# A comparison of maximum gap near the Fermi level and maximum shift of a host atom among point defects in crystals that contain titanium

For 16 point defects in crystals that contain titanium, the maximum gap near the Fermi level and maximum shift of a host atom were calculated with PBEsol using Quantum ESPRESSO, and the results are collected in the following table.

| crystal | crystal structure | defect | max. gap near the Fermi level (eV) | max. shift of a host atom (Å) |
|---|---|---|---|---|
| BaTiSi3O9 | P-6c2 | Li interstitial, cell of 29 atoms | 3.594 | 0.225 |
| TiInF4 | P-43m | Ti-on-In antisite, cell of 24 atoms | 3.510 | 0.561 |
| ZrTiO4 | Pnc2 | Zr-on-Ti antisite, cell of 24 atoms | 3.242 | 0.166 |
| HfTiSi2O8 | P3 | O vacancy (site 3 of 4), cell of 35 atoms | 3.042 | 0.305 |
| HfTi2VO8 | Pm | O vacancy (site 6 of 8), cell of 23 atoms | 2.729 | 0.191 |
| HfTi3O8 | Cmmm | O vacancy (site 3 of 3), cell of 23 atoms | 2.521 | 0.443 |
| BaTiO3 | cubic perovskite | Ti vacancy, cell of 34 atoms | 2.497 | 0.208 |
| HfTiO4 | P2_1/m | Hf vacancy, cell of 23 atoms | 2.306 | 0.949 |
| Zr2HfTiO8 | I-4 | Zr interstitial, cell of 25 atoms | 2.143 | 0.271 |
| ZrTi2Pb3O9 | Cm | Pb vacancy (5-fold site), cell of 29 atoms | 1.976 | 0.557 |
| PbTiO3 | P4mm | H interstitial, cell of 31 atoms | 1.904 | 0.216 |
| SrTiO3 | cubic perovskite | Sr vacancy, cell of 34 atoms | 1.861 | 0.094 |
| HfTi2GeO8 | C222 | O vacancy (next to 1 Ge, 1 Hf and 1 Ti), cell of 35 atoms | 1.450 | 0.495 |
| TiO2 | P4_2/mnm | F interstitial, cell of 25 atoms | 0.908 | 1.690 |
| Hf2TiS6 | – | Hf-on-Ti antisite, sheet, cell of 36 atoms | 0.649 | 0.088 |
| TiSi5C6 | P3m1 | Si vacancy (site 2 of 5), cell of 47 atoms | 0.396 | 0.376 |

Within this set, the maximum shift of a host atom of a crystal gives little indication of its maximum gap near the Fermi level. At 1.690 Å, the maximum shift of a host atom of the F interstitial in TiO2 is largest among these crystals, and at 0.088 Å, that of the Hf-on-Ti antisite in Hf2TiS6 is smallest. The maximum shift of a host atom is nearly identical for the Ti-on-In antisite in TiInF4 and the Pb vacancy in ZrTi2Pb3O9, at 0.561 Å and 0.557 Å, but their maximum gap near the Fermi level differs markedly, being 3.510 eV and 1.976 eV respectively.